**Notes on minimum direct gap and mean nearest-neighbour distance of films that contain aluminium**

This table holds the minimum direct gap and mean nearest-neighbour distance of 15 films that contain aluminium, calculated with PBE in VASP.

| crystal | crystal structure | film | minimum direct gap (eV) | mean nearest-neighbour distance (Å) |
|---|---|---|---|---|
| Al3In2SbAs4(11-20) | R3m | 4.3 Å | 1.8 | 2.49 |
| AlGa4Sb5(100) | Imm2 | 4.4 Å | 1.3 | 2.64 |
| Al2Ga3Sb3As2(11-20) | R3m | 4.3 Å | 1.5 | 2.54 |
| AlGaInP3(010) | Imm2 | 8.0 Å | 1.6 | 2.39 |
| Al2GaAs2P(100) | I-4m2 | 6.0 Å | 0.7 | 2.42 |
| AlAs(10-10) | wurtzite | 10.5 Å | 1.7 | 2.44 |
| Al2PN(11-20) | R3m | 5.2 Å | 0.9 | 1.98 |
| AlInSbAs(11-20) | R3m | 3.9 Å | 1.3 | 2.55 |
| Al2GaInN4(100) | I-4 | 4.6 Å | 0.5 | 1.84 |
| Y2Al2SeO5(11-20) | – | 11 Å, Se at the surface | 2.8 | 2.01 |
| AlIn2As2P(010) | Cm | 8.4 Å | 1.3 | 2.47 |
| Al2Ga3AsP4(100) | Imm2 | 5.9 Å | 0.8 | 2.37 |
| Al3Sb2As(11-20) | P3m1 | 6.4 Å | 0.2 | 2.58 |
| AlGaSbP(11-20) | P3m1 | 4.1 Å | 1.7 | 2.40 |
| Al2GaAsN2(100) | P2_1 | 10.3 Å | 1.8 | 1.99 |

In this set, knowing the minimum direct gap of a crystal tells me little about its mean nearest-neighbour distance.